For 7 point defects in crystals that contain lanthanum, the substitution energy and gap between filled and empty levels have been calculated with r2SCAN+rVV10, using the unnamed code. The results are collected in the table below.

| crystal | crystal structure | defect | substitution energy (eV) | gap between filled and empty levels (eV) |
|---|---|---|---|---|
| La2MgMnO6 | R-3 | Li-doped, cell of 40 atoms | 3.467 | 0.000 |
| La5Pb3Cl | P6_3/mcm | Si-doped, cell of 36 atoms | 0.435 | 0.000 |
| LaAsO4 | I4_1/a | Ge-doped, cell of 24 atoms | 1.390 | 0.000 |
| BaLa2PdO5 | P4/mbm | In-doped, cell of 36 atoms | 0.905 | 0.701 |
| LiLa2FeO6 | R-3 | Ru-doped, cell of 40 atoms | 0.929 | 0.824 |
| LaAlO3 | R-3c | As-doped, cell of 40 atoms | 8.149 | 2.744 |
| LaVO4 | P2_1/c | Nb-doped, cell of 24 atoms | −0.153 | 3.904 |

The data do not show any evident connection between the substitution energy and the gap between filled and empty levels.

The energies listed are for neutral defects, the atoms being exchanged with the pure elements.